**Crystals that contain scandium, calculated band gap and volume per atom**

Below are band gap and volume per atom of 7 crystals that contain scandium. All values come from PBEsol calculations in VASP 6.6.1.

| crystal | band gap (eV) | volume per atom (Å³) |
|---|---|---|
| ScSi2 (Cmcm) | 0.00 | 16.2 |
| NaLiSc2Te4 (P4/mmm) | 0.00 | 25.5 |
| ScAl2GeNO (R-3m) | 0.00 | 13.8 |
| Y2Sc6AlInN10 (Pm) | 0.30 | 11.7 |
| ScTaGe2O6 (P4/mmm) | 0.86 | 12.7 |
| LaScO3 (cubic perovskite) | 2.73 | 13.1 |
| ScHO2 (Pmn2_1) | 4.42 | 9.3 |

NaLiSc2Te4 has the largest volume per atom in the table, 25.5 Å³. The smallest volume per atom, 9.3 Å³, belongs to ScHO2. Crystals with a larger volume per atom mostly have a smaller band gap. Against this tendency, LaScO3 has a larger volume per atom than Y2Sc6AlInN10 (13.1 Å³ against 11.7 Å³) and still a larger band gap (2.73 eV against 0.30 eV). The 4 crystals that contain oxygen have a mean volume per atom of 12.2 Å³, the others one of 17.8 Å³.